Here we compare band gaps for 9 crystals of space group Cm. The values come from calculations with r2SCAN, run in VASP. Each crystal structure was first relaxed with PBE, then used in these calculations. The formula fixes the mean atomic mass. It is not an output of the calculations.

<table>
<tr><th>crystal</th><th>band gap (eV)</th><th>mean atomic mass (u)</th></tr>
<tr><td>SiC</td><td>0.000</td><td>20</td></tr>
<tr><td>CoNi2RuSi8</td><td>0.000</td><td>42</td></tr>
<tr><td>Ti2Nb3VN6</td><td>0.000</td><td>42</td></tr>
<tr><td>HfW2SnO10</td><td>0.873</td><td>59</td></tr>
<tr><td>Al2GaIn9As12</td><td>0.151</td><td>86</td></tr>
<tr><td>Cs4Sb3P3</td><td>0.717</td><td>99</td></tr>
<tr><td>MgZnCd2Te4</td><td>1.522</td><td>103</td></tr>
<tr><td>K8Ag2Au2Bi3Sb</td><td>1.288</td><td>104</td></tr>
<tr><td>InGe2SbTe5</td><td>0.347</td><td>113</td></tr>
</table>

Crystals with a higher mean atomic mass mostly have a larger band gap as well. The trend is not strict. Not every crystal fits. InGe2SbTe5 has a higher mean atomic mass than HfW2SnO10 (113 u against 59 u), but a smaller band gap (0.347 eV against 0.873 eV).

Keep in mind one limit. These calculations cannot tell whether every crystal here can be made. Some of them exist only on paper.